Table of band gaps for crystals of space group Cm

The following entries cover 10 crystals of space group Cm. Their band gaps are calculated values, obtained with LDA in Quantum ESPRESSO. The geometries were taken from an earlier relaxation with PBE. The mean atomic mass is not a calculated result but follows directly from the formula.

```
crystal      mean atomic mass (u)  band gap (eV)
Zn2Hg2Te3Se                   124            0.0
In3Sb2As                      110            0.0
In3CuSn                       105            0.0
Y2Sc3InSb6                     97            0.0
Rb6AlTlO6                      60            1.2
TaNbAg2O6                      59            1.5
Fe2BiSbO6                      54            0.0
Rb6AlInO6                      54            1.7
Rb6AlGaO6                      50            2.2
ZrHf2SiO8                      50            3.5
```

In the series Rb6AlGaO6 2.2 eV, Rb6AlInO6 1.7 eV, Rb6AlTlO6 1.2 eV, only one element changes, moving down a group, and the band gap falls at each step. A higher mean atomic mass generally goes with a smaller band gap in this table, with some exceptions.

The tendency does not hold for Rb6AlTlO6 and Fe2BiSbO6. With a mean atomic mass of 60 u, Rb6AlTlO6 exceeds Fe2BiSbO6 (54 u), while its band gap of 1.2 eV is larger than the 0.0 eV of Fe2BiSbO6. Averaged over the 6 crystals that contain oxygen, the band gap is 1.7 eV. The remaining crystals average 0.0 eV.